Below are Fermi velocity and density of states near the Fermi level of 7 crystals that contain mercury. They come from LDA calculations run in FLEUR. All structures come from an earlier relaxation with r2SCAN+D3(BJ).

| crystal | structure | mean Fermi velocity (×10⁵ m/s) | DOS within 0.2 eV of the Fermi level (states/eV per atom) |
|---|---|---|---|
| HgI | zinc blende | 3.7 | 0.80 |
| HgCl | CsCl type | 4.2 | 0.80 |
| HgF | rock salt | 5.8 | 0.44 |
| HgCl | rock salt | 6.0 | 0.58 |
| HgF | zinc blende | 6.1 | 0.40 |
| HgI | rock salt | 6.6 | 0.62 |
| HgI | CsCl type | 8.6 | 0.33 |

Crystals with a higher density of states near the Fermi level mostly have a lower Fermi velocity. HgI (rock salt) and HgF (rock salt) go against the tendency. The density of states near the Fermi level is higher for HgI (rock salt), at 0.62 states/eV per atom against 0.44 states/eV per atom. Its Fermi velocity is still higher, at 6.6 ×10⁵ m/s against 5.8 ×10⁵ m/s.